**Crystals that contain silver and their computed Young's modulus, transverse speed of sound and volume per atom**

Using the unnamed code with PBEsol, the Young's modulus, transverse speed of sound and volume per atom were calculated for 10 crystals that contain silver, and the table below presents them side by side.

```
crystal	structure	Young's modulus (GPa)	transverse speed of sound (km/s)	volume per atom (Å³)
TiAl5AgMo	P4/mmm	192.65	3.84	15.36
TaAg3Pt	Cm	165.26	2.08	16.29
Ca3Ag3SbP2	P-62m	101.60	2.69	20.76
NiAgSn2	P-3m1	100.23	2.08	19.32
HfAgSn	P-62m	92.22	1.74	20.10
AgAu3	Cu3Au type	85.34	1.33	16.87
InAg2Au	P-6m2	73.04	1.48	18.18
CdAg2GeTe4	I-42m	38.47	1.53	31.22
InAgTeSe	Pmm2	37.91	1.53	30.04
CdAg2SnTe3S	Cm	37.34	1.52	30.24
```

Crystals with a higher transverse speed of sound tend to have a higher Young's modulus as well, although this is a tendency rather than a strict rule. InAgTeSe and AgAu3 run against this tendency. InAgTeSe has the higher transverse speed of sound (1.53 km/s against 1.33 km/s), while its Young's modulus of 37.91 GPa is lower than the 85.34 GPa of AgAu3.